Here are band gap and electron affinity for 10 films with (001) faces. Every value was calculated with r2SCAN+rVV10, using VASP. Structures came from an earlier relaxation with PBE.

```
crystal	crystal structure	film	band gap (eV)	electron affinity (eV)
KSbS2(001)	C2/c	5.9 Å	1.712	3.37
PbTe(001)	rock salt	19.7 Å	1.316	3.56
SnO2(001)	rutile	9.7 Å	0.911	5.96
ZrTiO4(001)	P2_1	5.1 Å	2.969	1.71
MgO(001)	rock salt	8.5 Å	4.106	1.43
MgS(001)	rock salt	13.1 Å	3.341	2.46
MgTi2O5(001)	Cmcm	10.1 Å	2.624	3.82
GeO2(001)	P4_2/mnm	8.7 Å	0.935	6.54
TiGe2O6(001)	C2	5.9 Å	3.226	4.92
Sr2ZrHfO6(001)	P2_1/c	5.9 Å	3.660	1.58
```

Of all entries, MgO(001) shows the largest band gap, 4.106 eV, and SnO2(001) the smallest, 0.911 eV. There is a tendency for electron affinity and band gap to move in opposite directions: where the electron affinity is larger, the band gap is usually smaller. An exception shows up with TiGe2O6(001), whose electron affinity of 4.92 eV is larger than that of KSbS2(001) (3.37 eV). Its band gap, 3.226 eV, is nonetheless larger than the 1.712 eV of KSbS2(001). If you take the 3 crystals that contain magnesium, their band gap averages 3.357 eV, while the rest come to 2.104 eV.